Minimum optical phonon frequency and Poisson's ratio across crystals of four elements

For 13 crystals of four elements, rigid-ion Morse calculations in LAMMPS yield the minimum optical phonon frequency and Poisson's ratio shown in the table.

```json
[
  {"crystal": "Ba3ZrSn2O9 (Cmmm)", "min. optical phonon at Γ (cm⁻¹)": 95.33, "Poisson's ratio": 0.253},
  {"crystal": "Ba3Zr2SnO9 (Cmmm)", "min. optical phonon at Γ (cm⁻¹)": 93.05, "Poisson's ratio": 0.255},
  {"crystal": "MgZnGe2O6 (Pmc2_1)", "min. optical phonon at Γ (cm⁻¹)": 100.82, "Poisson's ratio": 0.258},
  {"crystal": "Ba2SrZr3O9 (P4/mmm)", "min. optical phonon at Γ (cm⁻¹)": 69.80, "Poisson's ratio": 0.262},
  {"crystal": "BaSrTi2O6 (Fm-3m)", "min. optical phonon at Γ (cm⁻¹)": 131.54, "Poisson's ratio": 0.266},
  {"crystal": "Sc2ZnSiO6 (P2_1/c)", "min. optical phonon at Γ (cm⁻¹)": 86.41, "Poisson's ratio": 0.276},
  {"crystal": "Mg4SiSnO8 (P2/m)", "min. optical phonon at Γ (cm⁻¹)": -203.34, "Poisson's ratio": 0.291},
  {"crystal": "SrCoGe2O6 (C2/c)", "min. optical phonon at Γ (cm⁻¹)": 75.41, "Poisson's ratio": 0.299},
  {"crystal": "Mg2SiSnO6 (R3)", "min. optical phonon at Γ (cm⁻¹)": 185.98, "Poisson's ratio": 0.304},
  {"crystal": "Mg4ZrTiO8 (C2/m)", "min. optical phonon at Γ (cm⁻¹)": 154.55, "Poisson's ratio": 0.310},
  {"crystal": "Mg4ZrSiO8 (C2/m)", "min. optical phonon at Γ (cm⁻¹)": 67.75, "Poisson's ratio": 0.311},
  {"crystal": "SrZrAl2O6 (P4/mmm)", "min. optical phonon at Γ (cm⁻¹)": -139.52, "Poisson's ratio": 0.316},
  {"crystal": "MgZnSiO4 (I2_12_12_1)", "min. optical phonon at Γ (cm⁻¹)": 100.55, "Poisson's ratio": 0.366}
]
```

The Poisson's ratio ranges from 0.253 for Ba3ZrSn2O9 up to 0.366 for MgZnSiO4. Across the table, the Poisson's ratio and the minimum optical phonon frequency vary without a clear connection. Averaged over the 4 crystals that contain barium, the Poisson's ratio is 0.259. The other crystals average 0.303. A negative frequency in the phonon table stands for an imaginary frequency. An imaginary mode means the structure is not stable in this form. Calculations like these leave open whether every listed crystal can be made, and some exist only on paper.